## Crystals of space group P3m1 that contain sulfur and their lattice parameter a, formation energy and band gap

Calculations with LDA in Quantum ESPRESSO 7.5 gave the lattice parameter a, formation energy and band gap of 8 crystals of space group P3m1 that contain sulfur. The table shows the results. The mean atomic mass is set by the formula of each crystal. The calculations do not affect it.

```
crystal    a (Å)  mean atomic mass (u)  formation energy (eV/atom)  band gap (eV)
PtSeS       3.65                   102                       -0.48            0.0
CdHgSeS     4.18                   106                       -0.40            0.0
CdHgTeS     4.32                   118                       -0.27            0.0
HfMoTeS3    3.28                    83                       -0.98            0.0
TaWTeS3     3.20                    98                       -0.82            0.0
ZnHgTeS     4.18                   106                       -0.35            0.0
Mo2TeSeS2   3.24                    77                       -0.74            0.2
Zn2CdS3     3.84                    57                       -0.80            1.4
```

In this table, the lattice parameter a of CdHgTeS is the largest, at 4.32 Å. That of TaWTeS3 is the smallest, at 3.20 Å. There is a trend between the lattice parameter a and the formation energy. Crystals with a larger lattice parameter a mostly show a higher formation energy. An exception is HfMoTeS3. Its lattice parameter a of 3.28 Å is larger than the 3.20 Å of TaWTeS3. Its formation energy of -0.98 eV/atom is lower than the -0.82 eV/atom of TaWTeS3. The 3 crystals that contain mercury have a mean lattice parameter a of 4.23 Å. The others have a mean of 3.44 Å.